# Calculated band gap, density and refractive index for crystals that contain calcium

For 8 crystals that contain calcium I calculated the band gap, density and refractive index with PBEsol, using VASP 6.6.1, and collected the results in the table below. The mean atomic mass isn't a calculated result. It follows directly from the chemical formula.

| crystal | mean atomic mass (u) | band gap (eV) | density (g/cm³) | long-wavelength refractive index |
|---|---|---|---|---|
| CaMgF4 (P4/mmm) | 23.4 | 6.2 | 3.34 | 1.500 |
| CaBrCl (P-42_1m) | 51.8 | 4.7 | 2.84 | 1.748 |
| CaMg2P2O8 (R3m) | 21.4 | 4.4 | 3.44 | 1.777 |
| CaZrO3 (P4mm) | 35.9 | 3.4 | 4.24 | 2.081 |
| SrCaZr2O6 (P4/mmm) | 40.6 | 3.3 | 4.83 | 2.158 |
| CaMgSe2 (C2/m) | 55.6 | 2.1 | 3.35 | 2.224 |
| SrCa2N2 (P-3m1) | 39.2 | 1.6 | 3.58 | 2.486 |
| Ca3P2 (P-3m1) | 36.4 | 0.9 | 2.39 | 2.804 |

In this set, CaMgF4 has the largest band gap, 6.2 eV, and Ca3P2 the smallest, 0.9 eV. Here the order by refractive index is the exact reverse of the order by band gap for every crystal in the table.

With PBEsol, calculated band gaps are usually smaller than the measured values.